Mean nearest-neighbour distance and density of crystals of space group Cmc2_1

Table entries give the mean nearest-neighbour distance and density for 14 crystals of space group Cmc2_1. These values come from PET-OMAD-S calculations carried out in UPET 0.3.1. Unlike the other columns, the mean atomic mass comes from the formula alone.

| crystal | mean nearest-neighbour distance (Å) | mean atomic mass (u) | density (g/cm³) |
|---|---|---|---|
| ZrHf2AlN | 2.3520 | 97.84 | 9.8 |
| In3P2N | 2.2995 | 70.07 | 5.4 |
| Ga2InP3 | 2.3831 | 57.86 | 4.4 |
| GaIn2N3 | 2.0200 | 56.90 | 6.7 |
| Ga3P2N | 2.0972 | 47.52 | 4.7 |
| BaCuF4 | 2.0885 | 46.14 | 5.4 |
| HfSi2C3 | 1.9297 | 45.12 | 6.4 |
| Si2As2O | 1.9440 | 44.40 | 3.8 |
| Al3As2N | 2.1012 | 40.80 | 3.9 |
| Ti2N2O | 1.8439 | 27.95 | 2.9 |
| Si2P2O | 1.8876 | 26.82 | 2.5 |
| Al3P2N | 2.0668 | 26.15 | 2.7 |
| Al3PN2 | 1.9796 | 23.32 | 3.0 |
| B3P2N | 1.7067 | 18.06 | 3.2 |

The mean nearest-neighbour distance ranges from 1.7067 Å for B3P2N to 2.3831 Å for Ga2InP3. Crystals with a higher mean atomic mass tend to have a larger mean nearest-neighbour distance as well. The tendency does not hold for GaIn2N3 and Al3As2N. Of the two, GaIn2N3 has the higher mean atomic mass, at 56.90 u compared with 40.80 u. Its mean nearest-neighbour distance, however, is smaller: 2.0200 Å compared with 2.1012 Å.